Mean nearest-neighbour distances across crystals that contain caesium

We calculate the mean nearest-neighbour distances of 8 crystals that contain caesium with PET-OMAD-S+D3(BJ), using UPET, and collect the results below. Unlike the other columns, the mean atomic mass follows from the formula rather than from the calculations.

| crystal | structure | mean nearest-neighbour distance (Å) | mean atomic mass (u) |
|---|---|---|---|
| CsAsF6 | R-3m | 1.96 | 40.23 |
| Cs2LiVO4 | Cmc2_1 | 2.04 | 48.46 |
| Cs2NaYF6 | Fm-3m | 2.37 | 49.17 |
| Cs2PdC2 | P-3m1 | 2.18 | 79.25 |
| Cs2GeSnBr3Cl3 | Pmmm | 2.88 | 80.32 |
| Cs2SnPbCl6 | P4/m | 2.90 | 80.44 |
| Cs2Pb2BrCl5 | I4/mmm | 3.02 | 93.74 |
| Cs2LuAgI6 | Fm-3m | 3.13 | 131.01 |

- Crystals with a higher mean atomic mass mostly have a larger mean nearest-neighbour distance as well.
- Compare Cs2PdC2 and Cs2NaYF6. The mean atomic mass of Cs2PdC2 is higher, 79.25 u against 49.17 u, yet its mean nearest-neighbour distance of 2.18 Å is smaller than the 2.37 Å of Cs2NaYF6.
- Cs2LuAgI6 tops the table in mean nearest-neighbour distance with 3.13 Å. CsAsF6 sits at the bottom with 1.96 Å.
- Cs2PdC2 and Cs2SnPbCl6 agree closely in mean atomic mass at 79.25 u and 80.44 u, but their mean nearest-neighbour distances of 2.18 Å and 2.90 Å are clearly apart.